## Table: band gap and lattice parameter a for crystals of space group Fm-3m that contain bromine

For 7 crystals of space group Fm-3m that contain bromine I calculated the band gap and lattice parameter a with revTPSS, using VASP 6.6.1, and the following table sets out the results. One column differs from the others: the mean atomic mass is given by the formula, not by the calculations.

| crystal | band gap (eV) | a (Å) | mean atomic mass (u) |
|---|---|---|---|
| Cs3SbBr6 | 3.0 | 12.428 | 100 |
| Cs2InAgBr6 | 0.3 | 11.069 | 97 |
| Tl3SbBr6 | 1.0 | 11.725 | 121 |
| Cs2AgBiBr6 | 1.4 | 11.360 | 106 |
| Rb3SbBr6 | 3.0 | 12.100 | 86 |
| K3SbBr6 | 3.0 | 11.828 | 72 |
| Cs2AgAsBr6 | 0.8 | 10.962 | 93 |

If we sort the table by lattice parameter a, Cs2AgAsBr6 comes at one end with 10.962 Å and Cs3SbBr6 at the other with 12.428 Å. Where the lattice parameter a is larger, the band gap is mostly larger as well. Not every pair fits. For Cs2InAgBr6 and Cs2AgAsBr6 the lattice parameter a is 11.069 Å and 10.962 Å, the band gap 0.3 eV and 0.8 eV, so Cs2InAgBr6 has the smaller band gap in spite of its larger lattice parameter a. Down the group, the lattice parameter a goes up without a break: K3SbBr6 11.828 Å, Rb3SbBr6 12.100 Å, Cs3SbBr6 12.428 Å. Splitting the table into the 4 crystals that contain antimony and the rest, I find mean values of lattice parameter a of 12.020 Å and 11.130 Å.